# Net spin moment per atom and surface energy of films that contain calcium

Each row gives net spin moment per atom and surface energy for one of 6 films that contain calcium. The values come from PBEsol calculations in GPAW 26.7.0.

```json
[
  {"crystal": "CaMnSi(100)", "crystal structure": "P4/nmm", "film": "9.7 Å", "net moment per atom (μB)": 0.7, "surface energy (J/m²)": 1.41},
  {"crystal": "CaMn2Ge2(100)", "crystal structure": "I4/mmm", "film": "7.9 Å", "net moment per atom (μB)": 0.9, "surface energy (J/m²)": 1.62},
  {"crystal": "CaMnFeAs2(100)", "crystal structure": "I-4m2", "film": "5.7 Å", "net moment per atom (μB)": 0.9, "surface energy (J/m²)": 1.42},
  {"crystal": "CaMn2P2(11-20)", "crystal structure": "P-3m1", "film": "3.7 Å", "net moment per atom (μB)": 1.2, "surface energy (J/m²)": 1.37},
  {"crystal": "CaMnSn(100)", "crystal structure": "P4/nmm", "film": "4.4 Å", "net moment per atom (μB)": 1.3, "surface energy (J/m²)": 0.96},
  {"crystal": "CaMn2Sb2(11-20)", "crystal structure": "P-3m1", "film": "4.2 Å", "net moment per atom (μB)": 1.5, "surface energy (J/m²)": 0.70}
]
```

Crystals with a higher surface energy mostly have a smaller net spin moment per atom. CaMn2Ge2(100) and CaMnSi(100) go against this tendency. CaMn2Ge2(100) has the higher surface energy of the two (1.62 J/m² against 1.41 J/m²). Yet its net spin moment per atom is larger: 0.9 μB against 0.7 μB.